Films with (11-20) faces compared by mean nearest-neighbour distance and surface energy

This section collects mean nearest-neighbour distance and surface energy for 13 films with (11-20) faces. The values are results of MACE-MPA-0 calculations carried out with MACE 0.3.16.

```
crystal            crystal structure    film  mean nearest-neighbour distance (Å)  surface energy (J/m²)
AlInSbAs(11-20)                  R3m   5.9 Å                               2.6614                   0.38
ScCuTe2(11-20)                  P3m1   8.5 Å                               2.6411                   0.39
NaCrSe2(11-20)                  R-3m   7.3 Å                               2.5777                   0.56
V6Mo(11-20)                      R-3  16.7 Å                               2.5130                   2.94
GaAlAs2(11-20)                   R3m  12.2 Å                               2.4600                   0.62
FeNi(11-20)                  WC type   8.8 Å                               2.4458                   2.56
MgZn3Se2S2(11-20)               P3m1   6.0 Å                               2.3714                   0.35
Al2Ga3SbP4(11-20)                R3m   5.9 Å                               2.3647                   0.64
ZrCdSeC(11-20)                  P3m1   8.0 Å                               2.3167                  -0.30
CoIrSi4(11-20)                  R-3m   7.8 Å                               2.3159                   1.52
AlInBAs3(11-20)                 P3m1   5.9 Å                               2.2571                   0.19
CoPtO2(11-20)                   R-3m   8.6 Å                               1.9500                   0.98
TiSiC2(11-20)                    R3m   6.4 Å                               1.8631                   1.90
```

The mean nearest-neighbour distance ranges from 1.8631 Å for TiSiC2(11-20) to 2.6614 Å for AlInSbAs(11-20). In this table, the mean nearest-neighbour distance and the surface energy show no clear relation to each other. A similar mean nearest-neighbour distance does not imply a similar surface energy here. For GaAlAs2(11-20) the mean nearest-neighbour distance is 2.4600 Å and the surface energy 0.62 J/m², for FeNi(11-20) the mean nearest-neighbour distance is 2.4458 Å and the surface energy 2.56 J/m².